**Computed values for crystals that contain oxygen: density and band gap**

Here is what I got for 9 crystals that contain oxygen. The table lists their density and band gap, all calculated with LDA+U in GPAW 26.7.0.

| crystal | structure | density (g/cm³) | band gap (eV) |
|---|---|---|---|
| ZnO | rock salt | 7.275 | 1.135 |
| LaAlO3 | cubic perovskite | 6.748 | 3.485 |
| GaInCu2O4 | P-3m1 | 6.523 | 0.849 |
| ScGaCu2O4 | P-3m1 | 5.542 | 1.468 |
| ScGaCu2O4 | P-6m2 | 5.542 | 1.325 |
| YVO4 | I4_1/amd | 4.447 | 3.200 |
| Y2VPO8 | I-4m2 | 4.424 | 3.382 |
| LiTiO2 | P4/mmm | 4.348 | 0.000 |
| ScFeO3 | P4mm | 4.265 | 2.377 |

- I can't see any clear relation between the density and the band gap in this table.
- Of all the entries, LaAlO3 comes out with the largest band gap (3.485 eV), while the smallest band gap belongs to LiTiO2 (0.000 eV).
- I find almost equal density values for Y2VPO8 and LiTiO2, 4.424 g/cm³ and 4.348 g/cm³, but a clear gap in the band gap, 3.382 eV against 0.000 eV.

Keep in mind that these calculations say nothing about whether every crystal here can be made. Some are only hypothetical.